Computed density, mean nearest-neighbour distance, formation energy and minimum direct gap across crystals that contain hydrogen

Below are the density, mean nearest-neighbour distance, formation energy and minimum direct gap for 10 crystals that contain hydrogen, calculated with PBEsol as implemented in ABINIT 10.8.3.

```
crystal   structure  density (g/cm³)  mean nearest-neighbour distance (Å)  formation energy (eV/atom)  minimum direct gap (eV)
YScH6O6         P-6            3.562                                1.163                       -1.97                    4.104
YInH6O6         P-6            4.316                                1.165                       -1.61                    2.988
GaHO2         P2_13            5.711                                1.376                       -1.57                    2.884
GaHO2          Pnnm            5.529                                1.403                       -1.65                    3.545
Li2HClO        Pnma            1.520                                1.612                       -1.72                    5.219
CaMgFeH6      F-43m            2.860                                1.744                       -0.47                    1.477
SrMgFeH6      F-43m            3.516                                1.772                       -0.41                    1.395
SrAlGeH        P3m1            4.170                                2.121                       -0.55                    1.306
BaAlGeH        P3m1            4.758                                2.150                       -0.56                    1.174
Ca3PH3        Pm-3m            1.666                                2.678                       -0.58                    2.704
```

Ca3PH3 has the largest mean nearest-neighbour distance in the table at 2.678 Å, while YScH6O6 has the smallest at 1.163 Å. Crystals with a larger minimum direct gap tend to have a smaller mean nearest-neighbour distance, though the trend is not strict. One pair that goes against the trend is Li2HClO and YInH6O6. The minimum direct gap is 5.219 eV for Li2HClO and 2.988 eV for YInH6O6, while the mean nearest-neighbour distance is 1.612 Å and 1.165 Å, so the mean nearest-neighbour distance of Li2HClO is larger despite its larger minimum direct gap.